## Overview of the calculated change in volume per atom and distance to the site's neighbours of point defects in crystals that contain titanium

The change in volume per atom and distance to the site's neighbours of 11 point defects in crystals that contain titanium are listed in the table below. All values were calculated with MACE-MPA-0 in MACE.

```
crystal,crystal structure,defect,change in volume (%),mean distance to neighbours (Å)
Ti2AuPd,Pmm2,12.5% Ga,-0.563,2.82
Sc3TiN4,Pm-3m,"Ga-doped, cell of 32 atoms",0.194,2.28
SrTi3Pb2O9,P4mm,16.7% V,-0.164,1.93
Ti4Bi2O11,C2/m,"Pb-doped, cell of 34 atoms",0.348,2.54
ZrTiPb2O6,I4mm,"N-doped, cell of 30 atoms",0.771,1.95
Ti3Se4,P6_3/m,"Br-doped, cell of 28 atoms",0.004,2.70
TiSi,Pnma,6.25% Ta,0.291,2.64
Ti4Co4SbAs3,P-43m,"Nb-doped, cell of 24 atoms",0.581,2.48
ZrHfTi2N4,Pmmm,"W-doped, cell of 32 atoms",-1.545,2.20
TiVGe4,F222,"Nb-doped, cell of 36 atoms",0.909,2.79
TiFe,CsCl type,12.5% Co,0.353,2.57
```

The change in volume per atom is largest for Nb-doped TiVGe4 (0.909 %) and smallest for W-doped ZrHfTi2N4 (−1.545 %). The change in volume per atom and the distance to the site's neighbours do not appear to be related in any systematic way here.